Debye temperature, shear modulus and lattice parameter a of crystals of the Cu3Au type

For 6 crystals of the Cu3Au type, we collect here the Debye temperature, shear modulus and lattice parameter a as obtained from PBEsol calculations carried out in Quantum ESPRESSO.

```
crystal  elastic Debye temperature (K)  shear modulus (GPa)  a (Å)
NbCo3                              579                152.1   3.59
TiAl3                              615                 74.8   3.95
ZrAl3                              527                 71.3   4.07
HfAl3                              421                 68.7   4.05
LaY3                               201                 19.6   5.03
NiHg3                              123                 13.9   4.16
```

The shear modulus ranges from 13.9 GPa for NiHg3 to 152.1 GPa for NbCo3. A higher shear modulus generally goes along with a higher Debye temperature in this set. An example of an exception is provided by NbCo3 and TiAl3. The shear modulus is higher for NbCo3 (152.1 GPa) than for TiAl3 (74.8 GPa), but the Debye temperature is lower for NbCo3, at 579 K against 615 K. A consistent decline in shear modulus appears down the group in the series TiAl3 74.8 GPa, ZrAl3 71.3 GPa, HfAl3 68.7 GPa.